For 11 crystals of three elements we have calculated the density of states near the Fermi level and degree of spin polarisation near the Fermi level with PBE, using FLEUR, and the results are collected in the following table. Unlike the other columns, the mean atomic mass is not calculated but follows from the formula alone.

```
crystal                   DOS within 0.2 eV of the Fermi level (states/eV per atom)  mean atomic mass (u)  degree of spin polarisation (%)
CrTlS2 (R3m)                                                                  0.394                  80.1                               52
YFeO3 (cubic perovskite)                                                      0.502                  38.5                               68
MnCrBi2 (P-3m1)                                                               0.509                 131.2                               28
MnCd2Cu (P4/mmm)                                                              0.631                  85.8                               49
HfCo3P2 (P6/mmm)                                                              0.819                  69.5                               35
GaFe6Pt (P4/mmm)                                                              0.866                  75.0                               44
AlNi6Si (P4/mmm)                                                              0.868                  50.9                               28
FeCoNi (Imm2)                                                                 1.115                  57.8                               71
Ni4HCl (P2/m)                                                                 1.192                  45.2                               56
Ru6GePb (P-6m2)                                                               1.351                 110.8                                6
TiTaCo (P3m1)                                                                 1.432                  95.9                               21
```

- The highest degree of spin polarisation near the Fermi level in the table belongs to FeCoNi (71 %), the lowest to Ru6GePb (6 %).
- A higher mean atomic mass mostly goes together with a lower degree of spin polarisation near the Fermi level in this table, although some crystals depart from this.
- Exceptions exist, and CrTlS2 and AlNi6Si provide one. Although CrTlS2 has the higher mean atomic mass of the two, 80.1 u against 50.9 u, its degree of spin polarisation near the Fermi level of 52 % is higher than that of AlNi6Si, 28 %.
- Averaged over the 3 crystals that contain iron, the degree of spin polarisation near the Fermi level comes to 61 %, compared with 34 % for the rest.